A comparison of band gap and electron affinity across films that contain phosphorus

The table below lists the band gap and electron affinity of 13 films that contain phosphorus, all calculated with PBE in VASP 6.6.1.

| crystal | crystal structure | film | band gap (eV) | electron affinity (eV) |
|---|---|---|---|---|
| Ga2BiP(11-20) | R3m | 8.4 Å | 0.66 | 3.81 |
| GaIn2As2P(100) | Imm2 | 4.2 Å | 1.61 | 3.61 |
| AlGa3BP5(100) | – | 9 Å, B at the surface | 0.88 | 4.60 |
| AlP(110) | zinc blende | 11.7 Å | 1.28 | 4.44 |
| Al5SbAs3P(010) | Imm2 | 8.2 Å | 0.76 | 4.21 |
| AlGaIn2P4(11-20) | P3m1 | 4.0 Å | 2.05 | 3.67 |
| Ga4SbAsP2(11-20) | – | 8 Å, As at the surface | 1.24 | 3.91 |
| Al4SbAs2P(11-20) | R3m | 10.2 Å | 0.52 | 4.48 |
| Al3InP4(11-20) | P3m1 | 5.9 Å | 1.24 | 4.42 |
| Al2InP2N(11-20) | P3m1 | 3.7 Å | 2.10 | 3.64 |
| Ga5AsP4(100) | Imm2 | 5.9 Å | 0.47 | 4.85 |
| GaAlP2(11-20) | P3m1 | 11.7 Å | 1.52 | 4.05 |
| Ga3SbAsP(11-20) | P3m1 | 6.2 Å | 0.35 | 4.64 |

The electron affinity and the band gap broadly move in opposite directions: where the electron affinity is larger, the band gap is usually smaller. Not every pair follows this pattern. Although AlP(110) has a larger electron affinity than Ga2BiP(11-20), 4.44 eV versus 3.81 eV, its band gap of 1.28 eV is larger than that of Ga2BiP(11-20), which is 0.66 eV. At one end of the range stands Ga5AsP4(100), with an electron affinity of 4.85 eV, and at the other GaIn2As2P(100), with 3.61 eV. The mean electron affinity is 3.83 eV among the 4 crystals that contain indium and 4.33 eV among the remaining ones. A similar electron affinity does not guarantee a similar band gap. For AlP(110) and Al4SbAs2P(11-20), the electron affinities are 4.44 eV and 4.48 eV, while the band gaps are 1.28 eV and 0.52 eV.